For 6 crystals of three elements, the band gaps were calculated with VASP at the TPSS level and are given in the table. The crystal structures had been relaxed with PBE before these calculations. The mean atomic mass is not a result of the calculations. It follows directly from the chemical formula.

```
crystal          band gap (eV)  mean atomic mass (u)
TaVSe5 (I4mm)              0.0                 89.54
Hf3InN4 (Pm-3m)            0.0                 88.29
Ge2TeS (Cm)                0.7                 76.23
NbVO5 (Pmc2_1)             1.5                 31.98
PbAs2O6 (P-31m)            2.2                 50.34
TaRuN2 (P3m1)              0.0                 77.51
```

A higher mean atomic mass usually goes together with a smaller band gap in this table. The trend is broken by PbAs2O6 and NbVO5. With 50.34 u, PbAs2O6 has a higher mean atomic mass than NbVO5 with 31.98 u, but the band gap of PbAs2O6 (2.2 eV) is larger than that of NbVO5 (1.5 eV).